## Results for films that contain thorium: density of states near the Fermi level, surface energy and mean nearest-neighbour distance

The following table holds results for 10 films that contain thorium, namely their density of states near the Fermi level, surface energy and mean nearest-neighbour distance. These were computed with r2SCAN in the unnamed code.

```
crystal	crystal structure	film	DOS within 0.2 eV of the Fermi level (states/eV per atom)	surface energy (J/m²)	mean nearest-neighbour distance (Å)
ThSb2(100)	P4/nmm	8.7 Å	0.6	1.1	3.1064
ThCd2(11-20)	P6/mmm	7.5 Å	1.1	1.1	3.0904
Th2SiGe(010)	Pmc2_1	5.9 Å	1.1	1.5	2.8258
Th3Si2(101)	P4/mbm	7.3 Å	0.8	1.6	2.8000
ThInNi(10-10)	P-62m	12.5 Å	0.7	1.5	2.7708
ThGaRh(10-10)	P-62m	18.4 Å	0.6	1.5	2.7499
ThGa4Co(110)	Cmcm	11.9 Å	0.5	1.4	2.5361
ThRh2Si2(100)	I4/mmm	6.1 Å	0.7	2.0	2.5038
ThNi2P2(100)	P4/nmm	8.1 Å	0.4	1.2	2.3653
ThRu2B2(001)	Fddd	10.0 Å	0.3	2.2	2.1957
```

Although ThSb2(100) and ThCd2(11-20) are close in mean nearest-neighbour distance (3.1064 Å and 3.0904 Å), their density of states near the Fermi level is clearly not the same, at 0.6 states/eV per atom for ThSb2(100) and 1.1 states/eV per atom for ThCd2(11-20). In this table, a larger mean nearest-neighbour distance mostly goes along with a higher density of states near the Fermi level. This does not hold for ThSb2(100) and Th3Si2(101). Although ThSb2(100) has the larger mean nearest-neighbour distance of the two (3.1064 Å against 2.8000 Å), its density of states near the Fermi level is lower, at 0.6 states/eV per atom against 0.8 states/eV per atom. A further exception concerns ThGaRh(10-10) and ThRh2Si2(100). ThGaRh(10-10) has the larger mean nearest-neighbour distance of the two (2.7499 Å against 2.5038 Å), yet its density of states near the Fermi level of 0.6 states/eV per atom is lower than the 0.7 states/eV per atom of ThRh2Si2(100). Among the crystals, 3 contain silicon. Their mean density of states near the Fermi level is 0.9 states/eV per atom, compared with 0.6 states/eV per atom for the remaining ones.